Films that contain tin: surface energy and work function

Scope: 14 films that contain tin. Quantities: surface energy and work function. All were calculated with PBEsol in GPAW.

| crystal | crystal structure | film | surface energy (J/m²) | work function (eV) |
|---|---|---|---|---|
| Cu3Sn(0001) | P6_3/mmc | 8.5 Å | 1.105 | 4.537 |
| Li2AuSn(110) | F-43m | 6.8 Å | 0.846 | 4.030 |
| GeSnPbC(11-20) | P3m1 | 6.1 Å | 0.115 | 3.978 |
| CaMnSn(100) | P4/nmm | 8.9 Å | 0.970 | 3.471 |
| Ag3SnP7(010) | P2_1/m | 5.5 Å | 0.799 | 5.318 |
| Na2MgSn(10-10) | P6_3/mmc | 13.0 Å | 0.762 | 3.292 |
| InAuSn2(110) | P4/mmm | 9.7 Å | 0.453 | 4.230 |
| AlAuSn2(11-20) | P-3m1 | 6.8 Å | 0.706 | 4.387 |
| AgAu2Sn(11-20) | P-6m2 | 6.3 Å | 0.756 | 4.554 |
| CuAg2Sn(100) | Pmn2_1 | 9.2 Å | 0.812 | 4.530 |
| ZnNiSn2(10-10) | P-3m1 | 10.8 Å | 0.955 | 4.396 |
| Li2AgSn2(001) | I4_1/amd | 5.0 Å | 0.959 | 3.399 |
| AuSn3(110) | P4/mmm | 6.3 Å | 0.566 | 4.202 |
| IrSn2(111) | fluorite | 3.7 Å | 0.902 | 4.344 |

The work function ranges from 3.292 eV for Na2MgSn(10-10) to 5.318 eV for Ag3SnP7(010). The work function does not follow the surface energy in any clear way in this set.